Listed below are the Debye temperature and bulk modulus of 12 crystals that contain tin, as obtained from calculations at the r2SCAN level with the unnamed plane-wave code.

```
crystal	elastic Debye temperature (K)	bulk modulus (GPa)
K2GeSnSb2 (P3m1)	201	25.79
GeSn2Se4 (C2/m)	202	47.25
Sn2CO6 (C2)	263	30.76
CoIr2Sn3 (Cmmm)	332	163.46
SnSiO4 (F-43m)	360	116.75
HfTiNi2Sn2 (Pmn2_1)	379	137.06
SnC (zinc blende)	483	136.92
Si5Sn (P3m1)	493	82.62
SnO2 (Pbcn)	526	200.05
SiSn3O8 (P2/m)	619	228.75
VSnO4 (Cmmm)	665	234.44
ZrGe2SnO8 (P-1)	682	249.02
```

Crystals with a higher bulk modulus tend to have a higher Debye temperature as well, although the trend is not without exceptions. An exception is CoIr2Sn3. Its bulk modulus (163.46 GPa) is higher than that of Si5Sn (82.62 GPa), yet its Debye temperature, 332 K, is lower than the 493 K of Si5Sn. The 6 crystals that contain oxygen have a mean Debye temperature of 519 K, compared with 348 K for the remaining ones.